### Computed values of density of states near the Fermi level and lattice parameter a for crystals of space group Pmmm that contain boron

I used VASP with r2SCAN to calculate the density of states near the Fermi level and lattice parameter a for 10 crystals of space group Pmmm that contain boron. The table gives the values I obtained.

```
crystal	DOS within 0.2 eV of the Fermi level (states/eV per atom)	a (Å)
ZnInB4	0.143	3.131
CdSiB4	0.188	3.083
ZnGeB4	0.200	3.052
ZnSnB4	0.202	3.103
CdGeB4	0.211	3.105
GaCdB4	0.233	3.109
ZnPbB4	0.243	3.140
CdSnB4	0.255	3.136
Cr3AlB4	0.404	2.922
Cr3GaB4	0.467	2.932
```

The lattice parameter a and the density of states near the Fermi level do not seem to be related in any clear way here. I also looked at the series ZnGeB4 3.052 Å, ZnSnB4 3.103 Å, ZnPbB4 3.140 Å. Here a single element is replaced by the next one down its group, and each replacement raises the lattice parameter a. Of all the crystals in the table, ZnPbB4 has the largest lattice parameter a (3.140 Å) and Cr3AlB4 the smallest (2.922 Å).